Calculated volume per atom and density of crystals that contain gallium

The calculations used PET-MAD-S 1.6+D3(BJ) as implemented in UPET. They were carried out for 10 crystals that contain gallium. The table gives the resulting volume per atom and density. Unlike the other columns, the mean atomic mass is fixed by the formula.

| crystal | volume per atom (Å³) | density (g/cm³) | mean atomic mass (u) |
|---|---|---|---|
| AlGa3TlSb5 (R3m) | 30.1 | 5.780 | 105 |
| Al3Ga5Te8 (P3m1) | 30.5 | 4.933 | 91 |
| AlGa2In3Se3S3 (Cm) | 25.2 | 4.629 | 70 |
| ZnAlGaS4 (I-4) | 20.5 | 3.359 | 41 |
| Ga2InN3 (P3m1) | 12.6 | 6.498 | 49 |
| Ga2AsP (Cmm2) | 21.1 | 4.820 | 61 |
| YSc2GaN4 (R3m) | 11.5 | 5.521 | 38 |
| GaInSe2 (Cm) | 26.9 | 5.279 | 86 |
| Ga3InAs4 (P3m1) | 23.8 | 5.429 | 78 |
| Ga3In3Te2Se4 (Cm) | 28.8 | 5.398 | 94 |

The table shows a tendency. A larger volume per atom usually comes with a higher mean atomic mass. Compare Al3Ga5Te8 with AlGa3TlSb5. Al3Ga5Te8 has the larger volume per atom of the two, 30.5 Å³ against 30.1 Å³. Its mean atomic mass is still lower, 91 u against 105 u. This pair is an exception. Sorted by volume per atom, the table starts with YSc2GaN4 at 11.5 Å³. It ends with Al3Ga5Te8 at 30.5 Å³. Split the table into the 4 crystals that contain aluminium and the others. The mean volume per atom is 26.6 Å³ in the first group. It is 20.8 Å³ in the second.

These calculations do not show whether every crystal here can be made. Some of them exist only on paper.